The table below gives the formation energy and volume per atom of 11 crystals of space group Pmm2 that contain phosphorus, calculated with PBEsol in VASP 6.6.1.

```
crystal      formation energy (eV/atom)  volume per atom (Å³)
In2B2AsP3                          0.09                18.111
Zn3BiP                             0.09                21.560
Ga2In2Bi3P                         0.02                31.262
AlGaBiP                           -0.09                25.468
Ga2Sb2P3Cl3                       -0.19                22.600
Al2InAuP4                         -0.21                21.608
GaIn3AsP3                         -0.22                24.680
Ga3In3As5P                        -0.24                24.920
MgCuPI                            -0.28                25.084
Co2Ni2As3P                        -0.37                13.127
TaNb3BiAsP2                       -0.56                17.624
```

Of all entries, Co2Ni2As3P shows the smallest volume per atom, 13.127 Å³, while Ga2In2Bi3P shows the largest, 31.262 Å³. No clear trend links the formation energy to the volume per atom in the data shown. On average, the volume per atom is 25.786 Å³ for the 5 crystals that contain gallium, and 19.519 Å³ for the rest.